For 10 crystals that contain niobium, the table gives the formation energy and minimum direct gap as calculated with PBE in VASP 6.6.1.

\begin{tabular}{lrr}
\hline
crystal & formation energy (eV/atom) & minimum direct gap (eV) \\
\hline
TaNbSe5 (Pmn2\_1) & -0.479 & 0.7 \\
NbCu2SbO6 (R-3) & -1.448 & 0.5 \\
NbAsO4 (Cmcm) & -1.964 & 1.4 \\
NbInO4 (Cmc2\_1) & -2.169 & 2.5 \\
LiNbO3 (R3m) & -2.540 & 3.7 \\
LuNbSiGeO8 (I-4m2) & -2.599 & 3.0 \\
Sc2TaNbO8 (Cmmm) & -3.107 & 2.3 \\
LaYNb2O8 (I-4) & -3.196 & 4.0 \\
Lu4NbAlO10 (Cc) & -3.326 & 3.6 \\
Y3NbO7 (Cmcm) & -3.360 & 3.0 \\
\hline
\end{tabular}

As a tendency, the formation energy is lower in those crystals whose minimum direct gap is larger. Compare LiNbO3 and Y3NbO7: the first has the larger minimum direct gap, 3.7 eV against 3.0 eV, but its formation energy is higher, -2.540 eV/atom against -3.360 eV/atom. The highest formation energy in the table belongs to TaNbSe5, the lowest formation energy to Y3NbO7.